Crystals of space group Pm compared by transverse speed of sound and volume per atom

For 6 crystals of space group Pm, the transverse speed of sound and volume per atom were calculated with PBEsol in VASP 6.6.1, and the results are collected below.

| crystal | transverse speed of sound (km/s) | volume per atom (Å³) |
|---|---|---|
| Cd3HgTe3S | 1.47 | 31.836 |
| LiCuBrCl | 1.52 | 21.026 |
| ZnCd2HgSe3S | 1.69 | 25.953 |
| Al2In2Sb3As | 2.18 | 30.129 |
| ZrSiGeSnO8 | 4.40 | 10.534 |
| Fe2SeS3 | 4.67 | 13.753 |

On the whole, the volume per atom is smaller where the transverse speed of sound is higher, although the rule is not strict. Al2In2Sb3As and LiCuBrCl provide a counterexample. The transverse speed of sound of Al2In2Sb3As is higher (2.18 km/s against 1.52 km/s), but the volume per atom of Al2In2Sb3As is larger (30.129 Å³ against 21.026 Å³). Among these crystals, ZrSiGeSnO8 has the smallest volume per atom, 10.534 Å³, and Cd3HgTe3S the largest, 31.836 Å³.

The calculations treat all candidates alike, but they do not show whether each can be made, and some of these crystals are purely hypothetical.